# Gap between filled and empty levels, maximum atomic spin moment and defect formation energy of point defects in crystals that contain rubidium

This table contains 9 point defects in crystals that contain rubidium together with their gap between filled and empty levels, maximum atomic spin moment and defect formation energy, each calculated with r2SCAN as implemented in VASP 6.6.1.

| crystal | crystal structure | defect | gap between filled and empty levels (eV) | max. spin moment of an atom (μB) | defect formation energy (eV) |
|---|---|---|---|---|---|
| Rb3TaO8 | I-42m | Rb vacancy (8-fold site), cell of 23 atoms | 0.000 | 0.10 | 4.4 |
| RbLuO2 | R-3m | Lu vacancy, cell of 27 atoms | 0.000 | 0.32 | 13.1 |
| RbCdF3 | cubic perovskite | Cd vacancy, cell of 39 atoms | 0.000 | 0.10 | 7.8 |
| CsRbH2 | P4/mmm | Cs interstitial, cell of 33 atoms | 0.209 | 0.09 | 4.7 |
| CsRbNi2Cl6 | P-6m2 | Cl vacancy (site 2 of 2), cell of 29 atoms | 0.520 | 1.58 | 2.6 |
| RbNiCl3 | P6_3/mmc | Cl vacancy, cell of 29 atoms | 0.536 | 1.58 | 2.6 |
| Rb2SnBr3Cl3 | Fmm2 | Cl interstitial, cell of 37 atoms | 0.699 | 0.45 | 1.9 |
| Rb2MnS2 | Ibam | H interstitial, cell of 31 atoms | 1.479 | 4.36 | 1.1 |
| CsRbKCrF6 | F-43m | Cs-on-Rb antisite, cell of 40 atoms | 3.590 | 2.85 | -0.1 |

With some exceptions, the crystals with a larger maximum atomic spin moment are also those with a larger gap between filled and empty levels. Compared with the Cs interstitial in CsRbH2, the Lu vacancy in RbLuO2 has a larger maximum atomic spin moment (0.32 μB against 0.09 μB) and nevertheless a smaller gap between filled and empty levels (0.000 eV against 0.209 eV). The H interstitial in Rb2MnS2 has the largest maximum atomic spin moment of all entries, 4.36 μB, while the Cs interstitial in CsRbH2 has the smallest maximum atomic spin moment, 0.09 μB. The pure elements serve as the reference for exchanged atoms, and all defects are neutral.